Results for crystals that contain scandium: band gaps

The table lists the band gaps of 8 crystals that contain scandium, calculated with PBEsol in FLEUR. The mean atomic mass is not a result of the calculations but follows from the formula.

```
crystal                    band gap (eV)  mean atomic mass (u)
YScSb2 (P4/mmm)                    0.000                 94.35
ScVAl2Sb2 (F222)                   0.000                 65.56
ScBiO3 (cubic perovskite)          0.785                 60.39
Sc2InN3 (Immm)                     1.079                 41.13
ScGaCuC2 (P-4m2)                   0.000                 40.45
ScGa2InO6 (R3)                     2.780                 39.52
ScGa2InO6 (P3m1)                   1.961                 39.52
CuScO2 (P6_3/mmc)                  2.323                 35.12
```

Averaged over the 4 crystals that contain oxygen, the band gap is 1.962 eV, against 0.270 eV for the rest. As a tendency, crystals whose mean atomic mass is higher have a smaller band gap. The tendency does not hold for ScBiO3 and ScGaCuC2: the mean atomic mass of ScBiO3 is higher (60.39 u against 40.45 u), but its band gap, 0.785 eV, is larger than that of ScGaCuC2, 0.000 eV.